The values of distance to the site's neighbours and change in volume per atom in the table come from PBEsol calculations in the unnamed plane-wave code on 8 point defects in crystals that contain tantalum.

```
crystal     crystal structure                      defect  mean distance to neighbours (Å)  change in volume (%)
TiTaCo8Cu2                R3m                    12.5% Au                           2.4911                  6.15
TaNb3N4                  Imm2                    16.7% Bi                           2.4219                  5.77
TaSiC2                   P3m1  In-doped, cell of 32 atoms                           2.1717                  2.66
Ta3Au                   Pm-3n  Zr-doped, cell of 32 atoms                           3.0410                  0.61
TaWN2                    Pmm2  Hf-doped, cell of 32 atoms                           2.2325                  0.47
TaNbC2                   C2/m                    12.5% Mo                           2.2252                 -0.41
Ta3N5                    Cmcm   V-doped, cell of 48 atoms                           2.0451                 -0.79
Ta2O5                    Pmmn                    12.5% Al                           1.9128                 -1.87
```

The change in volume per atom reaches its maximum for TiTaCo8Cu2 with 12.5% Au (6.15 %) and its minimum for Ta2O5 with 12.5% Al (-1.87 %). Where the distance to the site's neighbours is larger, the change in volume per atom is usually larger too. An exception is Zr-doped Ta3Au, whose distance to the site's neighbours of 3.0410 Å is larger than that of TaNb3N4 with 16.7% Bi (2.4219 Å), while its change in volume per atom, 0.61 %, is smaller than that of TaNb3N4 with 16.7% Bi, 5.77 %.